Calculation setup: PBE0@PBE, code GPAW. The table gives minimum direct gaps for 8 crystals of three elements. The input structures are LDA-relaxed. The mean atomic mass is not a calculated result. It follows directly from the formula.

| crystal | structure | minimum direct gap (eV) | mean atomic mass (u) |
|---|---|---|---|
| Si3GeO8 | C2 | 7.7 | 24 |
| YTaO4 | P2/c | 7.2 | 56 |
| CaSnO3 | P4mm | 5.1 | 41 |
| InHO2 | Pmn2_1 | 4.6 | 37 |
| HfWO5 | Pmn2_1 | 3.0 | 63 |
| Cd8SeS7 | P3m1 | 2.5 | 75 |
| AlBAs2 | R3m | 2.1 | 47 |
| Ge2TeS | Cm | 1.2 | 76 |

The largest minimum direct gap in the table belongs to Si3GeO8 (7.7 eV), the smallest to Ge2TeS (1.2 eV). Crystals with a higher mean atomic mass tend to have a smaller minimum direct gap, though not without exceptions. The tendency breaks for YTaO4 and InHO2. Although the mean atomic mass of YTaO4 (56 u) is higher than that of InHO2 (37 u), the minimum direct gap of YTaO4 (7.2 eV) is larger than that of InHO2 (4.6 eV).